## Calculated volume per atom and density of crystals that contain ruthenium

For 12 crystals that contain ruthenium, the volume per atom and density given below were calculated with PBE using VASP. Mean atomic mass is fixed by the formula and needs no calculation.

```
crystal           structure  volume per atom (Å³)  mean atomic mass (u)  density (g/cm³)
NaRuS3                 P4mm                 21.79                  44.0              3.4
TiRuO4                I-4m2                 12.10                  35.5              4.9
PdRuS3     cubic perovskite                 19.26                  60.7              5.2
RuSe            zinc blende                 20.84                  90.0              7.2
RuSi              CsCl type                 12.65                  64.6              8.5
Ru2Se                P6/mmm                 15.72                  93.7              9.9
Ru2Pb                  R-3m                 22.15                 136.4             10.2
RuBi                 P4/mmm                 19.63                 155.0             13.1
Au4Rh5Ru7                C2                 14.87                 125.6             14.0
IrRu2              P6_3/mmc                 14.07                 131.5             15.5
Ir2Ru3                P-6m2                 14.14                 137.5             16.2
GaIr4Ru               F-43m                 16.00                 156.6             16.3
```

Density and mean atomic mass tend to rise together, a higher density mostly going with a higher mean atomic mass. Au4Rh5Ru7 departs from this: its density is higher than that of Ru2Pb (14.0 g/cm³ against 10.2 g/cm³), yet its mean atomic mass is lower (125.6 u against 136.4 u). Although the atoms of Ru2Pb are heavier than those of Au4Rh5Ru7, each occupies 22.15 Å³ against 14.87 Å³, which makes Ru2Pb the less dense crystal. IrRu2 and RuBi also depart from the tendency: IrRu2 has the higher density (15.5 g/cm³ against 13.1 g/cm³), yet its mean atomic mass is lower (131.5 u against 155.0 u). More room per atom, 19.63 Å³ in RuBi against 14.07 Å³ in IrRu2, accounts for the lower density of RuBi, despite its heavier atoms. Averaged over the 3 crystals that contain iridium, the density is 16.0 g/cm³, compared with 8.5 g/cm³ for the rest. The highest density, 16.3 g/cm³, belongs to GaIr4Ru, the lowest, 3.4 g/cm³, to NaRuS3.